# Calculated work function and density of states near the Fermi level of films with (001) faces

For 9 films with (001) faces, the work function and density of states near the Fermi level were calculated with r2SCAN, using the unnamed code, and are given below. Before these calculations, all structures had been relaxed with PBE.

| crystal | crystal structure | film | work function (eV) | DOS within 0.2 eV of the Fermi level (states/eV per atom) |
|---|---|---|---|---|
| SrAg2Hg(001) | Cmcm | 15.1 Å | 3.64 | 0.411 |
| Fe(001) | bcc | 8.5 Å | 3.76 | 0.578 |
| Al2Cu2Pt(001) | – | 13 Å, Cu at the surface | 3.79 | 0.272 |
| Al6Co(001) | – | 13 Å, Al at the surface | 4.07 | 0.400 |
| AlCu(001) | C2/m | 21.6 Å | 4.49 | 0.280 |
| AlCu3(001) | Pmmn | 9.1 Å | 4.58 | 0.318 |
| TaTeS(001) | F-43m | 16.0 Å | 4.77 | 0.506 |
| Cu5Au(001) | – | 13 Å, Cu at the surface | 4.78 | 0.294 |
| CoMo2S4(001) | C2/m | 5.4 Å | 5.18 | 0.895 |

Within this table, no clear connection was found between the work function of a crystal and its density of states near the Fermi level. Of the crystals in the table, CoMo2S4(001) had the highest density of states near the Fermi level, at 0.895 states/eV per atom, and Al2Cu2Pt(001) the lowest, at 0.272 states/eV per atom.

The 4 crystals that contain copper had a mean density of states near the Fermi level of 0.291 states/eV per atom, the others one of 0.558 states/eV per atom. Although Fe(001) and Al2Cu2Pt(001) were almost equal in work function (3.76 eV and 3.79 eV), their density of states near the Fermi level was not: 0.578 states/eV per atom for Fe(001) and 0.272 states/eV per atom for Al2Cu2Pt(001).